**Crystals of the WC type, calculated maximum instantaneous d-shell moment, maximum lasting d-shell moment and quasiparticle mass enhancement**

The following table gives maximum instantaneous d-shell moment, maximum lasting d-shell moment and quasiparticle mass enhancement for 8 crystals of the WC type. These are calculated values, obtained with w2dynamics at the PBEsol+DMFT level. Before these calculations, all structures had been relaxed using r2SCAN. DMFT describes the paramagnet at 600 K. The mean atomic mass is not a calculated result: it follows directly from the chemical formula.

```
crystal  mean atomic mass (u)  max. instantaneous moment of a d shell (μB)  max. lasting moment of a d shell (μB)  mass enhancement
TiS                        40                                        1.580                                    0.1               1.2
PtRu                      148                                        1.632                                    0.3               1.2
IrRu                      147                                        1.591                                    0.1               1.1
VS                         42                                        1.903                                    0.3               1.3
TiSe                       63                                        1.619                                    0.1               1.2
RhRu                      102                                        1.617                                    0.1               1.2
TiTa                      114                                        1.638                                    0.2               1.1
VSe                        65                                        2.045                                    0.6               1.6
```

On the whole, crystals with a larger maximum lasting d-shell moment also have a larger maximum instantaneous d-shell moment. PtRu and TiTa are an exception: the maximum lasting d-shell moment of PtRu is larger (0.3 μB against 0.2 μB), but its maximum instantaneous d-shell moment of 1.632 μB is smaller than that of TiTa (1.638 μB). The maximum instantaneous d-shell moment ranges from 1.580 μB for TiS to 2.045 μB for VSe. For the 3 entries that contain titanium, the mean maximum instantaneous d-shell moment is 1.612 μB. The remaining entries have a mean of 1.758 μB.